For 14 point defects in crystals that contain selenium we compute the change in volume per atom, distance to the site's neighbours and maximum gap near the Fermi level with PBEsol in the unnamed code. The table gives the values.

| crystal | crystal structure | defect | change in volume (%) | mean distance to neighbours (Å) | max. gap near the Fermi level (eV) |
|---|---|---|---|---|---|
| Zn2TeSe | P2 | Br-doped, cell of 24 atoms | 2.482 | 2.9905 | 0.641 |
| Al2CuAsSe2 | I-4m2 | Bi-doped, cell of 30 atoms | 2.269 | 2.6528 | 0.261 |
| MgZn2Te2Se | Cm | 16.7% Cl | 1.872 | 2.7802 | 0.970 |
| Zn4BeTe2Se3 | Imm2 | Ga-doped, cell of 30 atoms | 1.361 | 2.6297 | 0.860 |
| Sc2Ge2Te4Se | Cm | Sn-doped, cell of 36 atoms | 1.255 | 3.0364 | 0.530 |
| BaAgSeF | P4/nmm | Rb-doped, cell of 32 atoms | 1.184 | 2.7690 | 1.306 |
| TaCu3Se4 | P-43m | Te-doped, cell of 32 atoms | 0.953 | 2.5871 | 1.460 |
| Zn2Cd2SeS3 | R3m | Hg-doped, cell of 48 atoms | 0.115 | 2.5193 | 0.393 |
| MgZn4Te2Se3 | Cm | 11.1% As | -0.239 | 2.3907 | 1.170 |
| Ga2Se3 | I4_1md | Cl-doped, cell of 40 atoms | -0.262 | 2.5388 | 1.641 |
| Al4SeC2S | I-4 | Cl-doped, cell of 64 atoms | -0.273 | 2.5644 | 1.342 |
| Sb4SeS5 | P2_1/m | P-doped, cell of 40 atoms | -0.906 | 2.5936 | 0.869 |
| MgHgTeSe | R3m | P-doped, cell of 28 atoms | -1.311 | 2.4738 | 0.371 |
| InAg2BSe4 | I-4 | Ga-doped, cell of 32 atoms | -1.529 | 2.4475 | 0.533 |

The maximum gap near the Fermi level is largest for Cl-doped Ga2Se3, at 1.641 eV, and smallest for Bi-doped Al2CuAsSe2, at 0.261 eV. In this table the change in volume per atom and the maximum gap near the Fermi level show no clear relation.